Distance to the site's neighbours and change in volume per atom of point defects in crystals that contain germanium

We calculate the distance to the site's neighbours and change in volume per atom of 12 point defects in crystals that contain germanium with PBEsol, using the unnamed plane-wave code, and collect the results in the table below.

```
crystal,crystal structure,defect,mean distance to neighbours (Å),change in volume (%)
Si2GeN4,Pm,"O-doped, cell of 28 atoms",1.8266,1.337
Ge3N4,P6_3/m,"C-doped, cell of 42 atoms",1.8928,0.804
V3GeN,Cmcm,"O-doped, cell of 30 atoms",2.0099,0.035
Mg2GeO4,spinel,"Bi-doped, cell of 56 atoms",2.0955,2.837
HfCo4Ge6,I-42m,"Zn-doped, cell of 33 atoms",2.4040,-0.425
BaCo2Ge2,I4/mmm,10% Zn,2.4243,1.416
Si9Ge,R3m,2.78% As,2.4303,0.029
Fe3Ge2,P-6m2,16.7% Al,2.5965,3.670
SiGe,zinc blende,"Sb-doped, cell of 54 atoms",2.6109,0.949
Cr3Ge,Pm-3n,8.33% V,2.6433,0.810
SiGe3,P3m1,"Bi-doped, cell of 48 atoms",2.6883,1.853
Mg2Ge,antifluorite,"Ag-doped, cell of 48 atoms",2.7963,-0.356
```

At the top of the range for change in volume per atom stands Fe3Ge2 with 16.7% Al with 3.670 %. At the bottom stands Zn-doped HfCo4Ge6 with -0.425 %. The distance to the site's neighbours does not follow the change in volume per atom in any clear way here. C-doped Ge3N4 and Cr3Ge with 8.33% V show that a similar change in volume per atom (0.804 % and 0.810 %) can go with clearly different distances to the site's neighbours (1.8928 Å and 2.6433 Å).